Listed below are 11 gallium-doped crystals that contain platinum together with their change in volume per atom, distance to the site's neighbours and substitution energy. These values were obtained from MACE-MPA-0 calculations in MACE.

| crystal | crystal structure | defect | change in volume (%) | mean distance to neighbours (Å) | substitution energy (eV) |
|---|---|---|---|---|---|
| Co3PtSi4 | R3 | Ga-doped, cell of 32 atoms | 2.3 | 2.6604 | 2.73 |
| La3GdPt4Bi4 | P-43m | Ga-doped, cell of 24 atoms | 1.3 | 3.0582 | 1.95 |
| Al6CuPt | P4/mmm | Ga-doped, cell of 32 atoms | 0.3 | 2.8918 | 0.06 |
| AlPt3 | P4/mbm | Ga-doped, cell of 32 atoms | 0.2 | 2.7142 | 1.00 |
| Al3Pt2 | P-3m1 | Ga-doped, cell of 30 atoms | 0.2 | 2.8275 | 0.61 |
| Al4CuPt | I422 | Ga-doped, cell of 24 atoms | 0.0 | 3.0019 | 0.24 |
| PtRhW6 | P4/mmm | Ga-doped, cell of 32 atoms | 0.0 | 2.8120 | 0.63 |
| Pd2Pt | P-3m1 | Ga-doped, cell of 27 atoms | -0.4 | 2.7691 | -1.70 |
| AuPt3 | Cmmm | Ga-doped, cell of 32 atoms | -0.7 | 2.7824 | -1.91 |
| InPt3 | Cu3Au type | Ga-doped, cell of 32 atoms | -1.0 | 2.8151 | -0.15 |
| HgPt3 | Cu3Au type | Ga-doped, cell of 32 atoms | -1.0 | 2.7989 | -1.99 |

The data indicate that change in volume per atom and substitution energy tend to increase together. A larger change in volume per atom is mostly accompanied by a higher substitution energy. The tendency is not followed by Ga-doped Al6CuPt and Ga-doped PtRhW6. Here Ga-doped Al6CuPt has the larger change in volume per atom, 0.3 % compared with 0.0 %, while its substitution energy of 0.06 eV is lower than the value of 0.63 eV for Ga-doped PtRhW6. At 2.73 eV, the substitution energy of Ga-doped Co3PtSi4 is the highest in this set. That of Ga-doped HgPt3, at -1.99 eV, is the lowest. Only neutral defects are considered here. Atoms added or removed are exchanged with the pure elements.